Listed below are the surface energy and mean nearest-neighbour distance of 8 films with (311) faces. None of the values is taken from experiment: each was calculated with EAM, with LAMMPS used for the runs.

| crystal | crystal structure | film | surface energy (J/m²) | mean nearest-neighbour distance (Å) |
|---|---|---|---|---|
| W(311) | bcc | 13.9 Å | 2.9 | 2.6852 |
| Nb(311) | bcc | 4.0 Å | 2.1 | 2.5027 |
| CuAu3(311) | Cu3Au type | 4.8 Å | 1.4 | 2.5172 |
| Cu(311) | fcc | 9.7 Å | 1.4 | 2.5132 |
| Al(311) | fcc | 10.9 Å | 1.0 | 2.8401 |
| Au(311) | fcc | 12.5 Å | 1.0 | 2.7795 |
| Ag(311) | fcc | 12.5 Å | 0.8 | 2.8528 |
| Mg(311) | fcc | 9.5 Å | 0.4 | 3.1470 |

A tendency can be seen in the table: where the surface energy is higher, the mean nearest-neighbour distance is usually smaller. If W(311) is compared with Cu(311), the tendency is seen to be reversed. The surface energy of W(311) (2.9 J/m²) is higher than that of Cu(311) (1.4 J/m²), whereas its mean nearest-neighbour distance (2.6852 Å) is larger than that of Cu(311) (2.5132 Å). At one end of the range lies Mg(311), whose mean nearest-neighbour distance of 3.1470 Å is the largest in the table. At the other end lies Nb(311), with 2.5027 Å.